### Overview of density and lattice parameter a in crystals with the cubic perovskite structure

The following 16 crystals with the cubic perovskite structure were calculated with PBE in VASP. The table gives their density and lattice parameter a. Unlike the other columns, the mean atomic mass follows from the formula alone.

| crystal | density (g/cm³) | a (Å) | mean atomic mass (u) |
|---|---|---|---|
| FeBiSe3 | 7.5 | 4.80 | 100.3 |
| BaFeO3 | 6.4 | 3.97 | 48.2 |
| GaTlSe3 | 6.3 | 5.11 | 102.2 |
| InPtCl3 | 5.6 | 4.98 | 83.2 |
| BaLiF3 | 5.0 | 4.04 | 40.3 |
| TaCrS3 | 5.0 | 4.79 | 65.8 |
| ScSbSe3 | 5.0 | 5.13 | 80.7 |
| RuBrCl3 | 4.4 | 4.78 | 57.5 |
| InAsS3 | 4.3 | 4.80 | 57.2 |
| SrTlBr3 | 4.2 | 5.95 | 106.3 |
| ZrTiS3 | 4.0 | 4.61 | 47.1 |
| RbVSe3 | 3.6 | 5.57 | 74.7 |
| ScMnS3 | 3.5 | 4.53 | 39.2 |
| LaRhS3 | 3.4 | 5.47 | 67.6 |
| LiGeBr3 | 3.2 | 5.51 | 63.9 |
| LiBeF3 | 2.7 | 3.54 | 14.6 |

SrTlBr3 shows the largest lattice parameter a in the table (5.95 Å). The smallest lattice parameter a belongs to LiBeF3 (3.54 Å). Ranked by lattice parameter a, the crystals largely follow the same ranking in mean atomic mass, but the match is not exact. One exception is LiGeBr3 compared with FeBiSe3. Its lattice parameter a of 5.51 Å exceeds the 4.80 Å of FeBiSe3, while its mean atomic mass of 63.9 u is lower than the 100.3 u of FeBiSe3. For FeBiSe3 and RuBrCl3, the lattice parameter a hardly differs (4.80 Å against 4.78 Å), whereas the mean atomic mass differs markedly (100.3 u against 57.5 u). Of the crystals listed, 3 contain bromine. Their mean lattice parameter a is 5.41 Å, while the others average 4.72 Å.